# Calculated surface energy and mean nearest-neighbour distance of films with (110) faces

For 10 films with (110) faces, the surface energy and mean nearest-neighbour distance have been calculated with MACE-MPA-0, using MACE 0.3.16. The results are collected in the table below.

```
crystal,crystal structure,film,surface energy (J/m²),mean nearest-neighbour distance (Å)
SnSb(110),rock salt,8.6 Å,0.25,2.9373
ZrSnS4(110),Imma,7.7 Å,0.36,2.5063
ScAsO4(110),I4_1/amd,7.2 Å,0.75,1.7928
GaInN2(110),I-42d,3.4 Å,1.16,1.9104
MnNi2Sn(110),Heusler,8.4 Å,1.28,2.5538
MgRh(110),CsCl type,4.4 Å,1.39,2.6632
Al2Ru(110),I4/mmm,8.9 Å,1.42,2.5595
NiCuRu(110),I4mm,9.1 Å,2.06,2.4946
Co2C(110),Pnnm,12.2 Å,2.10,1.8731
FePt2Mo(110),P4/mmm,5.7 Å,2.27,2.6894
```

The values of mean nearest-neighbour distance and surface energy do not appear to be related in any systematic way here. The values of surface energy are bounded by those of FePt2Mo(110) and SnSb(110), at 2.27 J/m² and 0.25 J/m² respectively. For the 3 entries that contain tin, the mean surface energy amounts to 0.63 J/m², as against 1.59 J/m² for the remainder. An almost identical mean nearest-neighbour distance, 2.5063 Å for ZrSnS4(110) and 2.4946 Å for NiCuRu(110), does not lead to a similar surface energy. The values are 0.36 J/m² and 2.06 J/m².